Using SevenNet 0.13.0, we computed the outward shift of the neighbours, maximum shift of a host atom and defect formation energy of 10 point defects in crystals that contain sulfur at the SevenNet-l3i5 level. The results are listed in the table.

| crystal | crystal structure | defect | mean outward shift of neighbours (Å) | max. shift of a host atom (Å) | defect formation energy (eV) |
|---|---|---|---|---|---|
| Zn2SeS | P3m1 | Zn vacancy (next to 1 S and 3 Se), −3% biaxial strain in the (0001) plane, cell of 35 atoms | -0.3 | 0.35 | 2.62 |
| ZnS | wurtzite | S vacancy, cell of 35 atoms | -0.2 | 1.14 | 2.42 |
| LiGaSeS | P3m1 | Li vacancy, cell of 35 atoms | 0.0 | 0.21 | 2.00 |
| AlGa5Se3S3 | – | Se-on-Ga antisite (next to 1 Al, 2 S and 1 Se), sheet, cell of 36 atoms | 0.2 | 0.90 | 1.51 |
| MgZn3HgS5 | R3m | S vacancy (next to 3 Hg and 1 Zn), cell of 29 atoms | -0.3 | 0.60 | 1.01 |
| Ge2TeS | Cm | Te-on-S antisite, cell of 36 atoms | 0.2 | 0.24 | 0.42 |
| Co3Sn2S2 | R-3m | Co vacancy, cell of 27 atoms | -0.3 | 0.27 | 0.25 |
| Na2S | antifluorite | Na vacancy, cell of 47 atoms | 0.1 | 0.23 | 0.11 |
| NaBiS2 | R-3m | Na-on-Bi antisite, cell of 28 atoms | 0.1 | 0.12 | -0.07 |
| Zn6TeSe3S2 | P3m1 | S-on-Se antisite (site 1 of 3), cell of 36 atoms | -0.1 | 0.10 | -0.15 |

- For the majority of entries, a crystal whose maximum shift of a host atom is larger than that of another also has a higher defect formation energy.
- Comparing the Co vacancy in Co3Sn2S2 and the Li vacancy in LiGaSeS shows a deviation from this behaviour, since the Co vacancy in Co3Sn2S2 combines a larger maximum shift of a host atom (0.27 Å against 0.21 Å) with a defect formation energy that is lower (0.25 eV against 2.00 eV).
- The same kind of exception also holds for the Se-on-Ga antisite in AlGa5Se3S3 and the Zn vacancy in Zn2SeS, where the maximum shift of a host atom of the Se-on-Ga antisite in AlGa5Se3S3 (0.90 Å) is larger than that of the Zn vacancy in Zn2SeS (0.35 Å), although the defect formation energy of the Se-on-Ga antisite in AlGa5Se3S3 (1.51 eV) is lower than the 2.62 eV of the Zn vacancy in Zn2SeS.
- Among the crystals considered, the S vacancy in ZnS has the largest maximum shift of a host atom (1.14 Å), whereas the S-on-Se antisite in Zn6TeSe3S2 has the smallest maximum shift of a host atom (0.10 Å).

The defects were treated as neutral, and their energies are referenced to atoms exchanged with the pure elements.